For 14 films that contain cadmium, the electron affinity, ionisation energy and band gap given here were calculated with PBE0@PBE, using GPAW. The crystal structures had been relaxed with PBEsol before these calculations.

| crystal | crystal structure | film | electron affinity (eV) | ionisation energy (eV) | band gap (eV) |
|---|---|---|---|---|---|
| RbYCdAs2(010) | Cmc2_1 | 22.5 Å | 2.5 | 4.17 | 1.655 |
| Na2CdSnSe4(010) | C2/m | 9.9 Å | 3.9 | 5.84 | 1.955 |
| Cd4HgTe5(100) | I-4 | 10.3 Å | 3.6 | 5.96 | 2.355 |
| Cd2PI(11-20) | P3m1 | 10.9 Å | 3.4 | 5.80 | 2.431 |
| CdPbS2(10-10) | R-3m | 5.8 Å | 3.3 | 5.85 | 2.533 |
| Cd4Se3S(10-10) | – | 15 Å, S at the surface | 4.2 | 6.74 | 2.569 |
| Mg2ZnCdO4(110) | P4mm | 11.0 Å | 3.0 | 6.20 | 3.224 |
| Be2CdHgS4(11-20) | P3m1 | 9.3 Å | 3.3 | 6.62 | 3.274 |
| ZnCdTe2(11-20) | R3m | 4.4 Å | 2.6 | 6.24 | 3.623 |
| MgCdTe2(11-20) | P3m1 | 6.9 Å | 2.8 | 6.44 | 3.641 |
| CdS(11-20) | wurtzite | 6.2 Å | 3.4 | 7.11 | 3.704 |
| ZnCdSe2(010) | Cm | 4.1 Å | 3.0 | 6.98 | 4.023 |
| La2CdSnO6(001) | P2_1/c | 6.0 Å | 2.7 | 6.94 | 4.245 |
| MgCdS2(11-20) | P3m1 | 6.1 Å | 3.0 | 7.27 | 4.288 |

The ionisation energy and the band gap tend to rise together: a higher ionisation energy usually comes with a larger band gap. For Cd4Se3S(10-10) (ionisation energy 6.74 eV, band gap 2.569 eV) and ZnCdTe2(11-20) (ionisation energy 6.24 eV, band gap 3.623 eV), the tendency fails: the higher ionisation energy belongs to Cd4Se3S(10-10), yet its band gap is smaller. The 3 crystals that contain magnesium have a mean band gap of 3.718 eV, and the others one of 2.942 eV. MgCdS2(11-20) shows the largest band gap in the table (4.288 eV), while the smallest belongs to RbYCdAs2(010) (1.655 eV).